Overview of maximum gap near the Fermi level and defect formation energy in germanium vacancies

For 10 germanium vacancies, we calculated the maximum gap near the Fermi level and defect formation energy with rev-vdW-DF2 in Quantum ESPRESSO 7.5, and the results are collected below.

```
crystal     crystal structure                                       defect  max. gap near the Fermi level (eV)  defect formation energy (eV)
GeBiSbS4                  R3m                 Ge vacancy, cell of 27 atoms                                0.26                          0.96
GeSb2S4                     –          Ge vacancy, sheet, cell of 27 atoms                                0.32                          1.00
Ge3SnSe4                   Pm   Ge vacancy (site 1 of 3), cell of 31 atoms                                0.58                          1.52
Ge2As2Te5               P-3m1                 Ge vacancy, cell of 35 atoms                                0.50                          0.45
GeSe                      R3m                 Ge vacancy, cell of 31 atoms                                0.46                          1.04
Ge2SnTe2Se               P3m1  Ge vacancy (next to 6 Te), cell of 23 atoms                                0.56                          0.66
Zn3GeO4                   R3m                 Ge vacancy, cell of 31 atoms                                0.27                          0.16
GeSb2Se4                  R3m                 Ge vacancy, cell of 27 atoms                                0.28                          1.46
GeSb2Te4                  R3m                 Ge vacancy, cell of 27 atoms                                0.29                          1.04
Ge2SbAsTe5               P3m1   Ge vacancy (site 2 of 2), cell of 35 atoms                                0.38                          0.42
```

The maximum gap near the Fermi level ranges from 0.26 eV for the Ge vacancy in GeBiSbS4 up to 0.58 eV for the Ge vacancy in Ge3SnSe4. The table shows no clear relationship between the defect formation energy and the maximum gap near the Fermi level. Averaged over the 5 entries that contain antimony, the maximum gap near the Fermi level comes to 0.31 eV, against 0.47 eV for the remaining crystals.